**Crystals of space group R3m that contain nitrogen: calculated formation energy, elastic constant C13 and Debye temperature**

In the table that follows, each of 18 crystals of space group R3m that contain nitrogen is listed with its formation energy, elastic constant C13 and Debye temperature, as calculated in MACE 0.3.16 with MACE-MPA-0.

\begin{tabular}{lrrr}
\hline
crystal & formation energy (eV/atom) & C13 (GPa) & elastic Debye temperature (K) \\
\hline
CuTeCN & 0.2442 & 33.4 & 205 \\
In4SbP2N & 0.0439 & 48.0 & 216 \\
CdSnN2 & 0.3323 & 82.3 & 315 \\
Ga2In3AsN4 & -0.0265 & 61.5 & 338 \\
Ga5AsP3N & -0.2935 & 47.7 & 340 \\
CdGeN2 & 0.2508 & 97.3 & 344 \\
HfWCN & -0.7907 & 206.3 & 420 \\
Al5AsP3N & -0.5768 & 65.5 & 431 \\
HfTi2Ta2N5 & -1.4569 & 238.3 & 442 \\
Hf2NbCr2N5 & -1.0878 & 174.6 & 506 \\
Zr2HfNb2N5 & -1.4592 & 227.8 & 513 \\
YScIn2N4 & -0.7482 & 82.7 & 525 \\
Zr2HfNbN4 & -1.5838 & 211.4 & 526 \\
Sc2GaIn2N5 & -0.6418 & 84.7 & 555 \\
YSc2In2N5 & -0.9847 & 83.5 & 582 \\
ScAlIn2N4 & -0.5877 & 90.0 & 587 \\
MgSiN2 & -0.8811 & 62.2 & 676 \\
Ti2NbVN4 & -1.3792 & 199.6 & 689 \\
\hline
\end{tabular}

The formation energy ranges from -1.5838 eV/atom for Zr2HfNbN4 up to 0.3323 eV/atom for CdSnN2. Broadly speaking, the crystals with a higher formation energy are those with a lower elastic constant C13, though the link is a tendency rather than a rule.

A case that runs against it is CdGeN2, whose formation energy of 0.2508 eV/atom exceeds the -0.8811 eV/atom of MgSiN2, while its elastic constant C13 of 97.3 GPa is higher than the value for MgSiN2, 62.2 GPa. The 4 crystals that contain niobium have a mean formation energy of -1.3775 eV/atom, while the others average -0.4369 eV/atom.